## A table of computed substitution energy, distance to the site's neighbours and change in volume per atom for point defects in crystals that contain antimony

We report the substitution energy, distance to the site's neighbours and change in volume per atom of 9 point defects in crystals that contain antimony. All values were computed with PBE in the unnamed code.

| crystal | crystal structure | defect | substitution energy (eV) | mean distance to neighbours (Å) | change in volume (%) |
|---|---|---|---|---|---|
| La4BiSb3 | Pm-3m | Te-doped, cell of 32 atoms | -1.448 | 3.297 | -0.3 |
| BaCaSb4 | Pm | Bi-doped, cell of 24 atoms | 0.102 | 3.063 | 0.6 |
| Ag6SnSb | Pmm2 | Al-doped, cell of 32 atoms | -0.054 | 2.935 | -1.4 |
| GeSnSb2Te5 | Cm | As-doped, cell of 36 atoms | 0.923 | 2.848 | -1.0 |
| YPtSb | half-Heusler | Sc-doped, cell of 24 atoms | 0.238 | 2.760 | -1.2 |
| GeSb2Te4 | R3m | S-doped, cell of 28 atoms | 0.019 | 2.700 | -0.4 |
| Ga6Sb2AsP3 | C2 | In-doped, cell of 36 atoms | 0.403 | 2.666 | 1.2 |
| Mg6BiSbAs2 | Fmm2 | Si-doped, cell of 50 atoms | 1.677 | 2.651 | -0.2 |
| Ti4Co4SbAs3 | P-43m | Sc-doped, cell of 24 atoms | 0.391 | 2.560 | 1.4 |

Si-doped Mg6BiSbAs2 has the highest substitution energy in the table, at 1.677 eV. Te-doped La4BiSb3 has the lowest, at -1.448 eV. Crystals with a larger distance to the site's neighbours tend to have a lower substitution energy. The trend is not strict. An exception appears for As-doped GeSnSb2Te5 and S-doped GeSb2Te4. Their distances to the site's neighbours are 2.848 Å and 2.700 Å, so the distance to the site's neighbours of As-doped GeSnSb2Te5 is larger. Their substitution energies are 0.923 eV and 0.019 eV, so the substitution energy of As-doped GeSnSb2Te5 is higher. We separate the 3 crystals that contain arsenic from the rest. Their mean substitution energy is 0.824 eV, against -0.037 eV for the others. A similar distance to the site's neighbours does not imply a similar substitution energy here. In-doped Ga6Sb2AsP3 and Si-doped Mg6BiSbAs2 have distances to the site's neighbours of 2.666 Å and 2.651 Å but substitution energies of 0.403 eV and 1.677 eV. All defects are neutral, and their energies are given for exchange of atoms with the pure elements.